The elastic constant C11, mean nearest-neighbour distance and formation energy in this table came from PET-OMat-S calculations run in UPET, one for each of the 16 crystals of space group P4mm that contain arsenic.

| crystal | C11 (GPa) | mean nearest-neighbour distance (Å) | formation energy (eV/atom) |
|---|---|---|---|
| Fe2Cu2AsP | 117 | 2.292 | 0.02 |
| Mn2Cu2AsP | 150 | 2.346 | -0.11 |
| Cr2Cu2AsP | 190 | 2.379 | -0.05 |
| Co2Cu2SbAs | 175 | 2.472 | -0.04 |
| Cu2GeAsP | 84 | 2.497 | 0.16 |
| Cu2Ru2SbAs | 192 | 2.503 | -0.03 |
| Cu2SnAsP | 79 | 2.525 | 0.09 |
| Cu2PbAsP | 70 | 2.528 | 0.08 |
| NbCrW2AsP | 343 | 2.573 | -0.13 |
| Y2AlCo2As | 119 | 2.591 | -0.64 |
| Ce2AlCo2As | 103 | 2.618 | -0.56 |
| Na2Re2AsP | 119 | 2.642 | -0.14 |
| CsLu2AsC | 66 | 2.676 | -0.40 |
| Ba2Pd4As3P | 124 | 2.710 | -0.76 |
| CsY2AsC | 69 | 2.734 | -0.38 |
| ZrHfAs3Se | 170 | 2.797 | -0.89 |

Cu2GeAsP stood out with the highest formation energy of the set, 0.16 eV/atom, and ZrHfAs3Se with the lowest formation energy, -0.89 eV/atom. As a tendency rather than a strict rule, the crystals with the higher formation energies had the smaller mean nearest-neighbour distances.

An exception we marked was Cu2SnAsP. Its formation energy of 0.09 eV/atom was higher than the -0.11 eV/atom of Mn2Cu2AsP, but its mean nearest-neighbour distance of 2.525 Å came out larger than the 2.346 Å of Mn2Cu2AsP. Swapping one element for the next one down its group, as in Cu2GeAsP 0.16 eV/atom, Cu2SnAsP 0.09 eV/atom, Cu2PbAsP 0.08 eV/atom, lowered the formation energy at each step. Averaged over the 8 crystals that contain copper, the formation energy came to 0.01 eV/atom, and over the rest to -0.49 eV/atom.